This table covers 12 magnesium-doped crystals. Its columns hold the substitution energy and change in volume per atom, which we obtain from PET-OMat-S calculations in UPET.

```
crystal,crystal structure,defect,substitution energy (eV),change in volume (%)
KNi2Se2,I4/mmm,"Mg-doped, cell of 25 atoms",-1.391,2.911
Al5GaN6,P31m,"Mg-doped, cell of 36 atoms",2.541,1.611
LiAl,I4_1/amd,"Mg-doped, −0.75% biaxial strain in the (001) plane, cell of 32 atoms",0.844,1.426
Si2Sn,P3m1,"Mg-doped, cell of 48 atoms",1.042,1.324
LiAlS2,R3m,"Mg-doped, cell of 28 atoms",0.213,1.228
ZnCd3Se2S2,P3m1,"Mg-doped, cell of 32 atoms",-1.425,0.699
Li3PO4,Pmn2_1,"Mg-doped, cell of 32 atoms",1.264,0.516
TiWC,P3m1,"Mg-doped, cell of 27 atoms",2.413,0.368
Al4In4Sb3AsP4,R3m,"Mg-doped, cell of 32 atoms",-0.233,-0.335
In6AsP5,C222,"Mg-doped, cell of 24 atoms",-0.093,-0.466
Sc5GaN6,C2/m,"Mg-doped, cell of 24 atoms",3.221,-0.607
CuBi,NiAs type,"Mg-doped, cell of 32 atoms",-0.249,-1.175
```

The substitution energy is highest for Mg-doped Sc5GaN6 and lowest for Mg-doped ZnCd3Se2S2: 3.221 eV against −1.425 eV. Knowing the substitution energy of a crystal in this table tells us little about its change in volume per atom.